The values in the table are computed ones: the elastic constant C11 and volume per atom of 8 crystals that contain iron, from CHGNet 0.3.0 runs in the chgnet package. The mean atomic mass is included for reference and is simply worked out from the formula of each crystal.

| crystal | structure | C11 (GPa) | volume per atom (Å³) | mean atomic mass (u) |
|---|---|---|---|---|
| CrFe3O6 | R3 | 218.10 | 10.53 | 31.55 |
| ScFe3O6 | R3 | 219.83 | 10.99 | 30.85 |
| MgFe2O4 | spinel | 148.09 | 11.15 | 28.57 |
| FeCo | CsCl type | 135.28 | 11.39 | 57.39 |
| Fe3Ge | Cu3Au type | 110.11 | 11.67 | 60.04 |
| VFe | CsCl type | 258.38 | 12.02 | 53.39 |
| Fe3AsO7 | R3m | 117.03 | 12.77 | 32.22 |
| Ba2TaFeO6 | P4/mmm | 257.48 | 13.90 | 60.74 |

VFe has the highest elastic constant C11 in the table, at 258.38 GPa, and Fe3Ge has the lowest elastic constant C11, at 110.11 GPa. The elastic constant C11 does not follow the volume per atom in any clear way across these crystals.